We list 11 films that contain platinum in the table below. Each row shows the surface energy and work function of one crystal. These values were computed with PBE in CP2K 2026.2.

| crystal | crystal structure | film | surface energy (J/m²) | work function (eV) |
|---|---|---|---|---|
| PtBi2(100) | I4/mmm | 6.8 Å | 0.60 | 4.500 |
| LaInPt(10-10) | P-62m | 20.2 Å | 1.07 | 2.962 |
| PtTe2(10-10) | CdI2 type | 14.0 Å | 0.56 | 4.508 |
| PdPtGe2(100) | Pmn2_1 | 7.4 Å | 1.16 | 4.418 |
| CuPtSn2(010) | Pnnm | 7.1 Å | 0.84 | 4.118 |
| AlInPt(110) | half-Heusler | 6.6 Å | 0.97 | 4.378 |
| NbAl3Pt2(110) | Pmc2_1 | 3.7 Å | 1.65 | 4.237 |
| PtTe(11-20) | R-3m | 5.9 Å | 0.90 | 4.501 |
| PtSi(100) | Pnma | 8.5 Å | 1.54 | 5.001 |
| Li2PtSb(110) | F-43m | 6.7 Å | 0.75 | 4.119 |
| Al4CuPt(110) | Cmme | 6.7 Å | 1.17 | 4.625 |

Sorting these crystals by surface energy gives no clear pattern in the work function. Among these crystals, the surface energy is highest for NbAl3Pt2(110) (1.65 J/m²). It is lowest for PtTe2(10-10) (0.56 J/m²).